**Results for maximum gap near the Fermi level, maximum atomic spin moment and defect formation energy of point defects in crystals that contain indium**

The maximum gap near the Fermi level, maximum atomic spin moment and defect formation energy of 7 point defects in crystals that contain indium were calculated with PBE by means of Quantum ESPRESSO. The values are reported in the table below.

| crystal | crystal structure | defect | max. gap near the Fermi level (eV) | max. spin moment of an atom (μB) | defect formation energy (eV) |
|---|---|---|---|---|---|
| KInS2 | R-3m | F interstitial, cell of 29 atoms | 1.89 | 0.1 | -1.165 |
| CsInWMoO8 | P3m1 | Cs interstitial, cell of 37 atoms | 3.50 | 0.1 | -0.352 |
| AlGaIn2N4 | Pm | N interstitial, cell of 33 atoms | 0.52 | 0.2 | 3.232 |
| VInSi2O8 | I-4m2 | V-on-Si antisite (site 1 of 2), cell of 36 atoms | 0.87 | 0.3 | 0.089 |
| AlGa3In4N8 | P-4 | N interstitial, cell of 33 atoms | 0.24 | 0.3 | 3.710 |
| Y2AlGa2InN6 | P1 | Y vacancy (site 1 of 2), cell of 35 atoms | 1.35 | 0.5 | 8.389 |
| InAgO2 | R-3m | Ag-on-In antisite, cell of 28 atoms | 0.29 | 0.6 | 4.319 |

The maximum atomic spin moment tends to be larger where the defect formation energy is higher. An exception is provided by the N interstitial in AlGaIn2N4 and the V-on-Si antisite in VInSi2O8. The defect formation energy is higher for the N interstitial in AlGaIn2N4, at 3.232 eV compared with 0.089 eV, yet the maximum atomic spin moment of the N interstitial in AlGaIn2N4 is smaller, at 0.2 μB compared with 0.3 μB.

The defect energies refer to neutral defects, with atoms exchanged with the pure elements.